# Crystals with the spinel structure: net spin moment per atom and band gap

The table lists the net spin moment per atom and band gap of 8 crystals with the spinel structure, which we calculate with r2SCAN in the unnamed plane-wave code. The crystal structures stem from an earlier PBEsol relaxation. The column for mean atomic mass follows directly from each formula and involves no calculation of the crystal.

| crystal | mean atomic mass (u) | net moment per atom (μB) | band gap (eV) |
|---|---|---|---|
| Cr2CdTe4 | 104 | 0.856 | 0.0 |
| Cr2CdSe4 | 76 | 0.857 | 0.9 |
| In2NiS4 | 60 | 0.286 | 0.0 |
| In2FeS4 | 59 | 0.571 | 0.0 |
| Cr2CdS4 | 49 | 0.857 | 1.2 |
| Cr2FeS4 | 41 | 0.286 | 0.0 |
| Cr2CdO4 | 40 | 0.857 | 2.0 |
| MnCr2O4 | 32 | 0.857 | 1.8 |

In Cr2CdO4 2.0 eV, Cr2CdS4 1.2 eV, Cr2CdSe4 0.9 eV, Cr2CdTe4 0.0 eV, each step down the group lowers the band gap. Crystals with a larger net spin moment per atom mostly have a larger band gap as well.

Compare Cr2CdTe4 and Cr2CdSe4: the net spin moment per atom is almost equal (0.856 μB, 0.857 μB), whereas the band gap differs clearly (0.0 eV, 0.9 eV). The mean band gap reaches 0.3 eV among the 4 crystals that contain sulfur and 1.2 eV among the rest.